## Calculated elastic constant C11, elastic constant C12, elastic constant C44 and Fermi velocity of elemental crystals

This table holds 6 elemental crystals. Its columns give the elastic constant C11, elastic constant C12, elastic constant C44 and Fermi velocity. All values came from vdW-DF2 calculations in SIESTA 5.4.2.

```
crystal   C11 (GPa)  C12 (GPa)  C44 (GPa)  mean Fermi velocity (×10⁵ m/s)
W (bcc)       469.4      188.3     130.78                           7.677
Ta (bcc)      240.9      154.4      62.56                           5.611
Mg (bcc)       26.7       33.6      30.14                          11.749
Mg (hcp)       59.8       23.8      19.86                          10.351
Li (fcc)       17.1       14.4      13.49                           7.866
Sr (bcc)       26.1       12.8      17.35                           3.639
```

A higher elastic constant C12 generally went with a higher elastic constant C44. This was a tendency, not a strict rule. An exception appeared with Li. Its elastic constant C12 of 14.4 GPa exceeded the 12.8 GPa of Sr. Its elastic constant C44 of 13.49 GPa was nonetheless lower than that of Sr, which was 17.35 GPa.